Below are 8 crystals of space group Imm2 that contain arsenic with their maximum zone-centre phonon frequency without LO shift, lattice parameter a and band gap, all computed with r2SCAN using the unnamed code.

<table>
<tr><th>crystal</th><th>max. phonon at Γ, no LO shift (cm⁻¹)</th><th>a (Å)</th><th>band gap (eV)</th></tr>
<tr><td>Al3AsP2</td><td>436</td><td>3.922</td><td>1.82</td></tr>
<tr><td>Ga5AsP4</td><td>386</td><td>3.886</td><td>1.71</td></tr>
<tr><td>Al5Sb2As3</td><td>357</td><td>4.156</td><td>1.06</td></tr>
<tr><td>In5As4P</td><td>312</td><td>4.293</td><td>0.24</td></tr>
<tr><td>Ga2InAs3</td><td>260</td><td>4.104</td><td>0.52</td></tr>
<tr><td>Ga3Sb2As</td><td>254</td><td>4.234</td><td>0.33</td></tr>
<tr><td>In5Sb3As2</td><td>213</td><td>4.511</td><td>0.00</td></tr>
<tr><td>In3Sb2As</td><td>209</td><td>4.539</td><td>0.00</td></tr>
</table>

In this table, a higher maximum zone-centre phonon frequency without LO shift usually comes with a larger band gap. The tendency fails for In5As4P compared with Ga2InAs3. Its maximum zone-centre phonon frequency without LO shift is higher (312 cm⁻¹ against 260 cm⁻¹), but its band gap is smaller (0.24 eV against 0.52 eV). If the table is split, the 3 crystals that contain phosphorus come to a mean maximum zone-centre phonon frequency without LO shift of 378 cm⁻¹, the rest to 259 cm⁻¹. Al3AsP2 has the highest maximum zone-centre phonon frequency without LO shift in the table (436 cm⁻¹), and In3Sb2As has the lowest maximum zone-centre phonon frequency without LO shift (209 cm⁻¹).